# Films with (100) faces: work function and surface energy from calculation

The table below lists the work function and surface energy of 9 films with (100) faces, all calculated with LDA in Quantum ESPRESSO 7.5.

| crystal | crystal structure | film | work function (eV) | surface energy (J/m²) |
|---|---|---|---|---|
| P3N5(100) | Imm2 | 6.5 Å | 6.776 | 4.02 |
| InPd2As(100) | Pmn2_1 | 7.1 Å | 4.849 | 1.29 |
| NbAs2(100) | C2/m | 8.1 Å | 4.823 | 1.73 |
| ZrHfAs4(100) | Pmn2_1 | 5.5 Å | 4.768 | 1.57 |
| Ta2NbAl9(100) | C2/m | 12.7 Å | 4.390 | 2.53 |
| ZnAl4Pt(100) | I422 | 9.2 Å | 4.272 | 1.28 |
| NaZn2Ga2(100) | I4/mmm | 4.0 Å | 3.931 | 0.75 |
| Ca2Au2Pb(100) | P4/mbm | 3.9 Å | 3.533 | 1.01 |
| BaZrGe2(100) | Pmn2_1 | 7.8 Å | 3.042 | 0.79 |

The largest work function in the table belongs to P3N5(100), at 6.776 eV, and the smallest work function to BaZrGe2(100), at 3.042 eV. Crystals with a higher surface energy tend to have a larger work function as well. Ta2NbAl9(100) and InPd2As(100) do not fit the pattern. The surface energy of Ta2NbAl9(100), 2.53 J/m², is higher than that of InPd2As(100), 1.29 J/m², but its work function is smaller: 4.390 eV versus 4.849 eV.